### Mean nearest-neighbour distance, density of states near the Fermi level and formation energy of crystals that contain ruthenium

r2SCAN calculations in VASP supply the mean nearest-neighbour distance, density of states near the Fermi level and formation energy for the 10 crystals that contain ruthenium of this table.

```
crystal           mean nearest-neighbour distance (Å)  DOS within 0.2 eV of the Fermi level (states/eV per atom)  formation energy (eV/atom)
TiAl2RuW (I4mm)                                2.6330                                                      0.659                       −0.38
RuMo (C2)                                      2.6323                                                      0.919                        0.09
NbRu2 (I4/mmm)                                 2.6311                                                      0.763                       −0.07
AlRu7 (P-6m2)                                  2.6247                                                      0.759                       −0.10
TaAlRhRu (P4mm)                                2.6180                                                      0.545                       −0.73
Al3Ru (R-3m)                                   2.6082                                                      0.410                       −0.26
MnRu (Imma)                                    2.5897                                                      0.710                       −0.03
NiRuSi2 (P4/mmm)                               2.4548                                                      0.294                       −0.43
Zr3RuN4 (P-6m2)                                2.2503                                                      0.497                       −1.13
RuSiO4 (Cmmm)                                  1.8084                                                      0.365                       −1.95
```

The mean nearest-neighbour distance and the density of states near the Fermi level mostly rise together across the table. One exception is TiAl2RuW. It has a larger mean nearest-neighbour distance than NbRu2, 2.6330 Å against 2.6311 Å, but a lower density of states near the Fermi level, 0.659 states/eV per atom against 0.763 states/eV per atom. Likewise, TaAlRhRu does not follow the tendency relative to MnRu. Its mean nearest-neighbour distance is larger (2.6180 Å against 2.5897 Å), and its density of states near the Fermi level is nevertheless lower (0.545 states/eV per atom against 0.710 states/eV per atom). TiAl2RuW has the largest mean nearest-neighbour distance in the table (2.6330 Å). The smallest belongs to RuSiO4 (1.8084 Å). A near match in mean nearest-neighbour distance (2.6247 Å for AlRu7, 2.6082 Å for Al3Ru) comes with a clear gap in density of states near the Fermi level (0.759 states/eV per atom against 0.410 states/eV per atom).